### Computed Poisson's ratio and longitudinal speed of sound, crystals of space group P-4m2 that contain platinum

Calculated Poisson's ratio and longitudinal speed of sound for 6 crystals of space group P-4m2 that contain platinum are tabulated here. Method: SevenNet-0, program: SevenNet.

<table>
<tr><th>crystal</th><th>Poisson's ratio</th><th>longitudinal speed of sound (km/s)</th></tr>
<tr><td>Ti2NiPtGe2</td><td>0.410</td><td>4.5</td></tr>
<tr><td>CrPt2W5</td><td>0.411</td><td>4.6</td></tr>
<tr><td>Nb5VPt2</td><td>0.407</td><td>4.8</td></tr>
<tr><td>Nb5Pt2Mo</td><td>0.400</td><td>4.9</td></tr>
<tr><td>NbPt2Mo5</td><td>0.401</td><td>5.0</td></tr>
<tr><td>NbV5Pt2</td><td>0.401</td><td>5.5</td></tr>
</table>

The longitudinal speed of sound spans 4.5 km/s (Ti2NiPtGe2) to 5.5 km/s (NbV5Pt2). Crystals with a higher longitudinal speed of sound mostly have a lower Poisson's ratio. Not every pair follows this. For NbV5Pt2 the longitudinal speed of sound is 5.5 km/s, for Nb5Pt2Mo it is 4.9 km/s, yet the Poisson's ratio of NbV5Pt2, at 0.401, is higher than the 0.400 of Nb5Pt2Mo.